Listed below are substitution energy and density of states near the Fermi level for 13 antimony-doped crystals that contain germanium. None of the values is measured, since all come from PBEsol calculations in Quantum ESPRESSO 7.5.

| crystal | crystal structure | defect | substitution energy (eV) | DOS within 0.4 eV of the Fermi level (states/eV per atom) |
|---|---|---|---|---|
| Ge3Pb | P-4m2 | Sb-doped, cell of 32 atoms | -0.17 | 0.16 |
| Cs2GeCS | P-6m2 | Sb-doped, cell of 35 atoms | 0.00 | 0.43 |
| GePb | P3m1 | Sb-doped, cell of 24 atoms | 0.36 | 0.45 |
| Si7Ge | R3 | Sb-doped, cell of 32 atoms | 0.55 | 0.19 |
| Ge4Sn | R3m | Sb-doped, cell of 30 atoms | 0.56 | 0.14 |
| TiPdGe | P-62m | Sb-doped, cell of 27 atoms | 0.62 | 0.60 |
| GeSn | zinc blende | Sb-doped, cell of 32 atoms | 0.64 | 0.14 |
| NiPt5SiGe3 | Amm2 | Sb-doped, cell of 30 atoms | 0.75 | 0.39 |
| SnGeSiC | P3m1 | Sb-doped, cell of 36 atoms | 1.28 | 0.14 |
| Co3PdSi3Ge | R3 | Sb-doped, cell of 32 atoms | 1.58 | 0.41 |
| Ti3Co3Si2Ge | P-6 | Sb-doped, cell of 27 atoms | 1.61 | 0.77 |
| Ni4Si3Ge | R3 | Sb-doped, cell of 32 atoms | 1.63 | 0.41 |
| Si5GeSnC5 | P3m1 | Sb-doped, cell of 36 atoms | 3.37 | 0.19 |

The density of states near the Fermi level and the substitution energy do not appear to be related in any clear way in these data. Averaged over the 4 crystals that contain tin, the density of states near the Fermi level is 0.15 states/eV per atom. For the rest of the table the mean is 0.42 states/eV per atom.